### Table of shear modulus and band gap, crystals that contain oxygen

Calculated shear modulus and band gap for 7 crystals that contain oxygen follow. Method: revPBE, program: unnamed code.

```
crystal            structure  shear modulus (GPa)  band gap (eV)
AlSbO3      cubic perovskite               107.36          1.159
ScAlO3      cubic perovskite               124.52          1.444
TaAlPb2O6              Fm-3m                84.13          2.801
BaTaAlPbO6             F-43m                86.05          3.379
Li3AlGa2O6              C2/m                73.67          4.138
BaBe3O4                P-62c                72.99          4.472
Li3Al2GaO6              C2/m                82.13          4.828
```

In most pairs of crystals, the one with the higher shear modulus has the smaller band gap. Compare ScAlO3 and AlSbO3: shear modulus is 124.52 GPa and 107.36 GPa, band gap is 1.444 eV and 1.159 eV. So ScAlO3 has the higher shear modulus but the larger band gap.